Calculations with SevenNet-l3i5, run in SevenNet 0.13.0, provide the distance to the site's neighbours, change in volume per atom and substitution energy of the 8 point defects in crystals that contain tantalum listed below.

```
crystal   crystal structure                      defect  mean distance to neighbours (Å)  change in volume (%)  substitution energy (eV)
Ta2O5                  Cmmm  Ti-doped, cell of 28 atoms                             2.00                -0.750                      1.46
TaInS2                P-6m2   O-doped, cell of 36 atoms                             2.08                -0.662                     -1.03
HfTa2C3               P-3m1  Ti-doped, cell of 24 atoms                             2.25                -1.452                      0.25
Ta2Si          antifluorite   P-doped, cell of 24 atoms                             2.56                -0.785                     -1.14
YTaC2                  R-3m   B-doped, cell of 28 atoms                             2.42                 0.689                      0.60
TaCo2           cubic Laves  Pt-doped, cell of 24 atoms                             2.47                 2.031                     -0.33
TaNbC                  P3m1  Sc-doped, cell of 27 atoms                             2.24                 0.845                      0.04
KLaTa2O6             P4/mmm   N-doped, cell of 30 atoms                             1.95                -0.012                      2.25
```

A larger distance to the site's neighbours is usually accompanied by a lower substitution energy in this table. An exception is B-doped YTaC2 compared with O-doped TaInS2. Its distance to the site's neighbours is larger: 2.42 Å versus 2.08 Å. Its substitution energy is higher: 0.60 eV versus -1.03 eV. Among the crystals in the table, P-doped Ta2Si has the largest distance to the site's neighbours, at 2.56 Å, while N-doped KLaTa2O6 has the smallest, at 1.95 Å.